### Table of maximum atomic spin moment and gap between filled and empty levels for point defects in crystals that contain sodium

The maximum atomic spin moment and gap between filled and empty levels shown for these 16 point defects in crystals that contain sodium come from r2SCAN calculations run in the unnamed plane-wave code. Before these calculations, the structures had been relaxed with PBE.

| crystal | crystal structure | defect | max. spin moment of an atom (μB) | gap between filled and empty levels (eV) |
|---|---|---|---|---|
| NaCo5O3F5 | Cm | O vacancy (site 3 of 3), cell of 27 atoms | 2.541 | 0.0 |
| NaLiNbSbO6 | R3 | Ti-doped, cell of 40 atoms | 0.083 | 0.0 |
| Na2CoSnO4 | C2/m | Sb-doped, cell of 32 atoms | 2.373 | 0.1 |
| Na2LiRh3O6 | C2/m | P-doped, cell of 36 atoms | 0.143 | 0.2 |
| NaTi2BiO6 | C2/m | N-doped, cell of 30 atoms | 0.326 | 0.3 |
| NaLiCr2O4 | P-1 | Pb-doped, cell of 32 atoms | 2.450 | 0.4 |
| NaMnO2 | P2/c | Zn-doped, cell of 32 atoms | 3.226 | 0.5 |
| KNaH2S2 | Pm | H vacancy (site 2 of 2), cell of 35 atoms | 0.661 | 0.7 |
| Na2FeO4 | Cmcm | O vacancy (4-fold site), cell of 27 atoms | 1.544 | 0.8 |
| Ba2NaCu2AgO4 | P-1 | Pb-doped, cell of 30 atoms | 0.069 | 0.8 |
| NaSb3F10 | P6_3 | Pb-doped, cell of 28 atoms | 0.130 | 1.0 |
| Na6MgO4 | P6_3mc | N-doped, cell of 44 atoms | 0.658 | 1.1 |
| NaGe2N3 | Cmc2_1 | Si-doped, cell of 36 atoms | 0.230 | 1.3 |
| RbNaH2O2 | Pm | H vacancy (site 2 of 2), cell of 47 atoms | 0.754 | 1.8 |
| NaAlO2 | R-3m | H interstitial, cell of 53 atoms | 0.545 | 2.7 |
| Na4Li2MnCl8 | I4/mmm | far pair of Br dopants, cell of 30 atoms | 4.459 | 3.7 |

Crystals that contain oxygen, 12 in number, average 0.7 eV in gap between filled and empty levels. The remaining ones average 1.7 eV. Across these crystals, the gap between filled and empty levels gives no clear guide to the maximum atomic spin moment.